Table: formation energy, volume per atom and net spin moment per atom for crystals that contain cobalt

For 11 crystals that contain cobalt, the formation energy, volume per atom and net spin moment per atom were computed with PBE in VASP 6.6.1. The table shows them.

\begin{tabular}{lrrr}
\hline
crystal & formation energy (eV/atom) & volume per atom (Å³) & net moment per atom (μB) \\
\hline
MgGa4Co (I4/mcm) & -0.14 & 16.8 & 0.000 \\
ZrGa8Co4 (I4/mmm) & -0.31 & 14.1 & 0.000 \\
MgCoSn4 (I4/mcm) & -0.05 & 22.2 & 0.000 \\
Al4Co2NiCuRu4 (C2/m) & -0.31 & 12.8 & 0.188 \\
Zr6AlGa6Co16 (Fm-3m) & -0.42 & 13.6 & 0.193 \\
ScMnCo (Amm2) & -0.25 & 13.9 & 0.254 \\
TiNb2Co9 (Cmmm) & -0.20 & 11.9 & 0.356 \\
VGa4Co8Ni3 (R-3m) & -0.15 & 11.6 & 0.617 \\
Ca4Co13B4 (Cmmm) & 0.11 & 13.7 & 0.682 \\
Fe2CoPd (P-6m2) & 0.10 & 12.7 & 1.832 \\
Fe4Co3Ni (P4/mmm) & -0.02 & 11.5 & 2.135 \\
\hline
\end{tabular}

For VGa4Co8Ni3 and Fe4Co3Ni, the volume per atom hardly differs (11.6 Å³, 11.5 Å³), while the net spin moment per atom does (0.617 μB, 2.135 μB). In most cases, the crystal with the larger volume per atom has the smaller net spin moment per atom. Not every pair follows the tendency. ScMnCo has a larger volume per atom than Al4Co2NiCuRu4 (13.9 Å³ against 12.8 Å³), yet its net spin moment per atom of 0.254 μB is larger than the 0.188 μB of Al4Co2NiCuRu4. Ca4Co13B4 is another exception. Its volume per atom is larger than that of TiNb2Co9 (13.7 Å³ against 11.9 Å³), yet its net spin moment per atom is larger (0.682 μB against 0.356 μB).